**Defect formation energy, outward shift of the neighbours and maximum shift of a host atom of point defects in crystals that contain oxygen**

This table covers 6 point defects in crystals that contain oxygen. Their defect formation energy, outward shift of the neighbours and maximum shift of a host atom were calculated in UPET at the PET-MAD-S 1.6 level.

```
crystal	crystal structure	defect	defect formation energy (eV)	mean outward shift of neighbours (Å)	max. shift of a host atom (Å)
TiIrO4	Cmmm	Ti-on-Ir antisite, cell of 24 atoms	-7.26	-0.01	0.057
SiGeSn2O8	C2	Ge-on-Sn antisite, cell of 24 atoms	-0.85	-0.20	0.220
Ba2CuHgO4	P4/mmm	Hg-on-Ba antisite, cell of 32 atoms	6.54	0.00	0.059
AlGa3O6	R3	Al-on-Ga antisite (site 3 of 3), cell of 40 atoms	-2.97	-0.05	0.064
TaNbO5	Pmm2	Nb-on-Ta antisite, cell of 28 atoms	0.74	0.00	0.033
SiGe2SnO8	C2	Si-on-Ge antisite, cell of 24 atoms	-3.75	-0.12	0.155
```

In this set, the maximum shift of a host atom is largest for the Ge-on-Sn antisite in SiGeSn2O8 (0.220 Å) and smallest for the Nb-on-Ta antisite in TaNbO5 (0.033 Å). On the whole, entries whose outward shift of the neighbours is larger show a smaller maximum shift of a host atom. Despite an outward shift of the neighbours of 0.00 Å, larger than the -0.01 Å of the Ti-on-Ir antisite in TiIrO4, the Hg-on-Ba antisite in Ba2CuHgO4 has a maximum shift of a host atom of 0.059 Å, which is larger than the 0.057 Å of the Ti-on-Ir antisite in TiIrO4.